Band gaps across a set of crystals that contain aluminium

We calculated the band gaps of 7 crystals that contain aluminium with r2SCAN+D3(BJ), running the calculations in VASP. The table gathers the results. The structures used here were relaxed beforehand with PBE+D3(BJ), another method. The mean atomic mass is listed for convenience. It is taken from the formula, not from the calculations.

\begin{tabular}{lrrr}
\hline
crystal & structure & mean atomic mass (u) & band gap (eV) \\
\hline
AlB7N8 & Pmm2 & 13.4 & 2.6 \\
AlIn2N3 & P3m1 & 49.8 & 0.0 \\
AlPSe2S2 & P-4 & 46.7 & 2.0 \\
AlBN2 & P-3m1 & 16.5 & 2.6 \\
AlGa2N3 & P3m1 & 34.7 & 2.4 \\
Al2B2SbN3 & P3m1 & 29.9 & 0.0 \\
Al4Se3S & P3m1 & 47.1 & 1.5 \\
\hline
\end{tabular}

A crystal with a larger band gap will, more often than not, have a lower mean atomic mass. The trend breaks for AlPSe2S2 and Al2B2SbN3: AlPSe2S2 has a larger band gap (2.0 eV, against 0.0 eV for Al2B2SbN3), but the mean atomic mass of AlPSe2S2 is higher, at 46.7 u against 29.9 u.